Calculated values of lattice parameter a and formation energy for crystals of space group P6/mmm that contain germanium

Calculations with MACE-MPA-0 in MACE were carried out for 12 crystals of space group P6/mmm that contain germanium. The resulting lattice parameter a and formation energy are summarized in the table. Unlike the other quantities, the mean atomic mass was not calculated but derived from the formula.

```
crystal	a (Å)	formation energy (eV/atom)	mean atomic mass (u)
GaRh3Ge2	5.4552	-0.4516	87.29
NdMn6Ge6	5.2327	-0.3122	69.97
YMn6Ge2Sn4	5.4007	-0.2624	79.89
MgCo6Ge6	5.0854	-0.2248	62.59
GaCo3Ge2	5.0345	-0.2723	65.30
TiCo6Ge6	5.0865	-0.2981	64.40
ZrFe6Ge6	5.0841	-0.2571	66.31
Ge2Sn	4.9489	0.2440	87.99
GaIr3Ge2	5.4489	-0.2000	131.94
FeGe	4.9793	-0.1291	64.24
NbRh6Ge6	5.4635	-0.3871	88.17
ScCo6Ge6	5.1009	-0.3655	64.18
```

Across the table, a higher formation energy mostly coincides with a smaller lattice parameter a. Counter to the trend, GaIr3Ge2 shows a lattice parameter a of 5.4489 Å, which is larger than the 5.0345 Å found for GaCo3Ge2, even though GaIr3Ge2 has the higher formation energy (-0.2000 eV/atom against -0.2723 eV/atom).

A further exception is given by YMn6Ge2Sn4 and TiCo6Ge6: YMn6Ge2Sn4 has the higher formation energy (-0.2624 eV/atom against -0.2981 eV/atom), yet its lattice parameter a of 5.4007 Å is larger than that of TiCo6Ge6 (5.0865 Å). The largest lattice parameter a in the table is found for NbRh6Ge6 (5.4635 Å), and the smallest lattice parameter a for Ge2Sn (4.9489 Å).